### Overview of the calculated formation energy, density of states near the Fermi level, density and mean nearest-neighbour distance of crystals of three elements

The formation energy, density of states near the Fermi level, density and mean nearest-neighbour distance reported here for 9 crystals of three elements are calculated values. They were obtained with Quantum ESPRESSO, using PW91.

```
crystal          formation energy (eV/atom)  DOS within 0.2 eV of the Fermi level (states/eV per atom)  density (g/cm³)  mean nearest-neighbour distance (Å)
ZrHfC2 (P-6m2)                        -0.80                                                        0.2             9.53                                2.334
ZrWC2 (P-6m2)                         -0.45                                                        0.2            10.80                                2.227
Hf4C3N (Pm-3m)                        -1.27                                                        0.2            12.83                                2.312
ZrMoC2 (P-6m2)                        -0.46                                                        0.2             7.63                                2.225
ZrNb2N3 (P-3m1)                       -1.29                                                        0.4             7.88                                2.230
ZrVC2 (P4/mmm)                        -0.52                                                        0.5             6.20                                2.209
TiNbSi2 (Pmmm)                        -0.42                                                        0.6             5.32                                2.601
Rb2WCl6 (Fm-3m)                       -1.41                                                        1.3             3.55                                2.659
Cs2WCl6 (Fm-3m)                       -1.45                                                        1.5             3.76                                2.690
```

The densities of states near the Fermi level and densities in the table are broadly anticorrelated: crystals with a higher density of states near the Fermi level mostly show a lower density. An exception to this trend is ZrNb2N3: its density of states near the Fermi level is higher than that of ZrMoC2 (0.4 states/eV per atom vs 0.2 states/eV per atom), yet its density is higher (7.88 g/cm³ vs 7.63 g/cm³). A mean density of states near the Fermi level of 0.3 states/eV per atom is obtained for the 5 crystals that contain carbon, compared with 0.9 states/eV per atom for the rest.